The Fermi velocity and density of states near the Fermi level tabulated here were calculated for 17 crystals of three elements. The calculations used WC and were run in GPAW. Prior to these calculations, all structures had been relaxed using r2SCAN. The mean atomic mass is not a calculated result but follows directly from the chemical formula.

```
crystal	mean Fermi velocity (×10⁵ m/s)	mean atomic mass (u)	DOS within 0.2 eV of the Fermi level (states/eV per atom)
CuSbTe2 (R-3m)	8.275	110.13	0.3
TiWGe2 (Pmm2)	5.655	94.24	0.4
TiNbN2 (Pmm2)	2.785	42.20	0.6
InAuSe2 (R3m)	3.684	117.43	0.3
NiTeSe (P3m1)	5.252	88.42	0.5
ZrTiC (R3m)	3.138	50.37	0.6
HgPbTe2 (R-3m)	6.444	165.75	0.4
B2PN (P-3m1)	9.788	16.65	0.3
ZnSiN2 (P-6m2)	5.155	30.37	0.3
HfVN2 (R-3m)	4.334	64.36	0.5
TiTaC (R3m)	3.534	80.28	0.7
TiNbCu2 (P4mm)	3.541	66.97	0.5
TiTaCu2 (P-6m2)	2.727	88.98	1.0
TiTaC (P3m1)	2.661	80.28	1.0
CuBiTe2 (R-3m)	6.571	131.93	0.3
HfTiC (R3m)	3.160	79.46	0.6
AgAu2Sn (P4/mmm)	10.078	155.13	0.3
```

The highest Fermi velocity in the table belongs to AgAu2Sn (10.078 ×10⁵ m/s). The lowest Fermi velocity belongs to TiTaC (P3m1) (2.661 ×10⁵ m/s). As a rule, though not without exceptions, the crystals with a higher density of states near the Fermi level are those with a lower Fermi velocity.

TiWGe2 and InAuSe2 illustrate an exception: the density of states near the Fermi level of TiWGe2 (0.4 states/eV per atom) is higher than that of InAuSe2 (0.3 states/eV per atom), but the Fermi velocity of TiWGe2 (5.655 ×10⁵ m/s) is higher than that of InAuSe2 (3.684 ×10⁵ m/s). Splitting the table, the 8 entries that contain titanium average 3.400 ×10⁵ m/s in Fermi velocity, compared with 6.620 ×10⁵ m/s for the others.